Calculated density of states near the Fermi level and Fermi velocity of crystals of space group P2/m

Listed here are the density of states near the Fermi level and Fermi velocity of 11 crystals of space group P2/m, as obtained from PBEsol calculations run in VASP 6.6.1. The mean atomic mass column needs no calculation, since it follows from the formula alone.

| crystal | DOS within 0.2 eV of the Fermi level (states/eV per atom) | mean Fermi velocity (×10⁵ m/s) | mean atomic mass (u) |
|---|---|---|---|
| Nb3W | 1.049 | 4.8 | 115.64 |
| TaNb2Re | 0.676 | 5.8 | 138.24 |
| ZrTaW2 | 1.084 | 4.4 | 159.96 |
| Ta3V | 1.457 | 3.7 | 148.45 |
| TaW3 | 0.348 | 7.8 | 183.12 |
| AgAuPt2 | 0.492 | 6.2 | 173.75 |
| NbRe3 | 0.893 | 5.2 | 162.88 |
| Fe2NiPt | 0.858 | 3.2 | 91.37 |
| Ti2FeMo | 1.090 | 3.2 | 61.88 |
| Al2CuRh | 0.337 | 6.9 | 55.10 |
| TaMo3 | 0.440 | 7.2 | 117.20 |

If one sorts the crystals by density of states near the Fermi level, the Fermi velocity mostly moves the other way: a higher density of states near the Fermi level tends to come with a lower Fermi velocity. One exception is ZrTaW2. Its density of states near the Fermi level is higher than that of Fe2NiPt (1.084 states/eV per atom against 0.858 states/eV per atom), and still its Fermi velocity, at 4.4 ×10⁵ m/s, is higher than that of Fe2NiPt, at 3.2 ×10⁵ m/s. No crystal in the table exceeds the density of states near the Fermi level of Ta3V, which is 1.457 states/eV per atom, and none falls below that of Al2CuRh, which is 0.337 states/eV per atom.